Calculated elastic constant C12, density and transverse speed of sound for crystals that contain nitrogen

This section reports calculated values of the elastic constant C12, density and transverse speed of sound for 7 crystals that contain nitrogen. All calculations were carried out in UPET 0.3.1 at the PET-OMat-S level.

```
crystal           C12 (GPa)  density (g/cm³)  transverse speed of sound (km/s)
Zr3Sn3N8 (R3)            92             5.54                             2.424
Y2Sc2InN5 (R3m)          98             5.75                             4.292
Ti4CN3 (Pm-3m)          133             5.23                             5.774
SrRuNO2 (P4/mmm)        134             6.27                             3.549
HfTi2C2N (P-3m1)        134             8.01                             4.605
RuW3N4 (P3m1)           183            12.50                             2.345
ZrMo2CN2 (P3m1)         183             8.18                             3.047
```

Ordering the crystals by density shows that the elastic constant C12 mostly follows. Those with a higher density usually have a higher elastic constant C12. Against this tendency, Zr3Sn3N8 has a higher density than Ti4CN3 (5.54 g/cm³ and 5.23 g/cm³) but a lower elastic constant C12 (92 GPa and 133 GPa).